Calculated density and volume per atom of crystals that contain aluminium

For this part of the work we calculated the density and volume per atom of 11 crystals that contain aluminium, using PBE as implemented in VASP, and the results are collected in the table below. The column for mean atomic mass is derived from the formulas alone and required no calculation.

| crystal | structure | density (g/cm³) | volume per atom (Å³) | mean atomic mass (u) |
|---|---|---|---|---|
| AlN | I-42m | 3.3 | 10.33 | 20 |
| Li2AlO2 | Amm2 | 2.2 | 11.18 | 15 |
| AlIn3Sb2N2 | P-6m2 | 5.0 | 26.65 | 80 |
| Al3Ga2As5 | P1 | 4.2 | 23.65 | 60 |
| Al2Cu | P4/m | 2.7 | 24.07 | 39 |
| AlGa | rock salt | 4.1 | 19.44 | 48 |
| AlGa3N2 | Ibam | 4.4 | 16.55 | 44 |
| Al4N | R-3m | 2.9 | 13.89 | 24 |
| AlIn3N2 | P6/mmm | 6.1 | 18.04 | 67 |
| HoAl3Br | R-3m | 3.5 | 30.67 | 65 |
| RbAl2 | P6_3/mmc | 2.9 | 26.53 | 46 |

In most cases, the crystals whose mean atomic mass is higher are also those whose density is higher. The comparison between HoAl3Br and AlGa3N2 runs the other way. Although the mean atomic mass of HoAl3Br is higher, at 65 u against 44 u, its density is lower, at 3.5 g/cm³ against 4.4 g/cm³. Although the atoms of HoAl3Br are heavier, it is the less dense of the two because they take up more room, with a volume per atom of 30.67 Å³ against 16.55 Å³ for AlGa3N2. Since density is the mean atomic mass divided by the volume per atom, the larger volume accounts for the result. A further exception appears in the comparison of Al2Cu with AlN, where the higher mean atomic mass belongs to Al2Cu (39 u as opposed to 20 u) even though the density of Al2Cu, 2.7 g/cm³, is lower than that of AlN, 3.3 g/cm³. The comparison between Al2Cu and AlN is decided by the space each atom occupies. The atoms of Al2Cu are heavier, but with a volume per atom of 24.07 Å³ against 10.33 Å³ they are spread out enough that Al2Cu ends up the less dense crystal, since density is the mean atomic mass divided by the volume per atom.